For 9 films that contain antimony we now have ionisation energy and band gap, calculated at the PBE level in GPAW 26.7.0. They are all in the table.

\begin{tabular}{lrrrr}
\hline
crystal & crystal structure & film & ionisation energy (eV) & band gap (eV) \\
\hline
PbSb2O6(11-20) & P-31m & 8.1 Å & 7.19 & 2.270 \\
BiSbO4(010) & Cmmm & 14.9 Å & 6.02 & 1.264 \\
Al2SbP(010) & Cm & 10.4 Å & 5.21 & 0.759 \\
Al4SbAs2P(11-20) & – & 8 Å, Sb at the surface & 5.17 & 0.968 \\
Al2GaSb2As(11-20) & P3m1 & 6.4 Å & 4.96 & 0.200 \\
InB2Sb3(100) & Imm2 & 3.9 Å & 4.62 & 1.040 \\
Ga3Sb2P(100) & I-4m2 & 4.2 Å & 4.56 & 0.660 \\
GaIn2SbAs2(010) & Imm2 & 6.5 Å & 4.53 & 0.318 \\
AlGaBiSb(11-20) & R3m & 9.0 Å & 4.44 & 0.592 \\
\hline
\end{tabular}

On the whole, crystals with a larger band gap also have a higher ionisation energy, though not every pair follows this. Not every pair follows it. For InB2Sb3(100) the band gap is 1.040 eV and for Al2SbP(010) it is 0.759 eV, but the ionisation energy of InB2Sb3(100) (4.62 eV) is lower than that of Al2SbP(010) (5.21 eV). The 4 crystals that contain gallium have a mean ionisation energy of 4.62 eV. For the others the mean is 5.64 eV.